## Data set of crystals that contain silicon with formation energy, mean nearest-neighbour distance and density

In this table, 7 crystals that contain silicon appear with their formation energy, mean nearest-neighbour distance and density. None of the numbers were measured. All were calculated with PET-OMat-S in UPET 0.3.1.

```
crystal       structure  formation energy (eV/atom)  mean nearest-neighbour distance (Å)  density (g/cm³)
SrSc2Si2           P4mm                     −0.3272                                2.743             2.44
NiIr2RuSi8         Pmmm                     −0.4192                                2.413             7.10
ZrNi2Si2         I4/mmm                     −0.8206                                2.395             6.39
Fe2Si             P-3m1                     −0.3848                                2.378             7.26
Co5Ni3Si2Ge2       Pmm2                     −0.2908                                2.333             8.28
Si14SnC           P-42m                      0.1051                                2.249             2.78
Si2Ge3C3            R3m                      0.4368                                2.033             4.60
```

- Across the table, a lower formation energy is mostly found in crystals whose mean nearest-neighbour distance is larger.
- Not every pair follows this. SrSc2Si2 has a larger mean nearest-neighbour distance than ZrNi2Si2, 2.743 Å against 2.395 Å, yet its formation energy is higher: −0.3272 eV/atom against −0.8206 eV/atom.
- At the top end of the mean nearest-neighbour distance range stands SrSc2Si2 with 2.743 Å. The bottom end is Si2Ge3C3 with 2.033 Å.